The table lists linear thermal expansion coefficient at 300 K, elastic constant C13 and isotopically pure lattice thermal conductivity at 300 K for 7 crystals of space group R-3m. I calculated every value with PET-OMAD-S, running UPET.

```
crystal  linear thermal expansion at 300 K (×10⁻⁶/K)  C13 (GPa)  lattice thermal conductivity at 300 K, single isotopes (W/(m K))
Al4C3                                            5.7       53.6                                                                22
LiAlO2                                          12.6       24.8                                                                20
KYS2                                            16.5       24.1                                                                 5
RbYS2                                           17.0       25.3                                                                 4
RbLuS2                                          19.5       26.7                                                                 3
K4HgP2                                          30.8        8.9                                                                 1
Ca2AsI                                          24.1       15.4                                                                 2
```

Where the isotopically pure lattice thermal conductivity at 300 K is higher, the elastic constant C13 tends to be higher too. LiAlO2 doesn't follow this. Its isotopically pure lattice thermal conductivity at 300 K is higher than that of RbLuS2 (20 W/(m K) against 3 W/(m K)), yet its elastic constant C13, 24.8 GPa, is lower than the 26.7 GPa of RbLuS2. Looking at elastic constant C13, Al4C3 comes out highest at 53.6 GPa and K4HgP2 lowest at 8.9 GPa.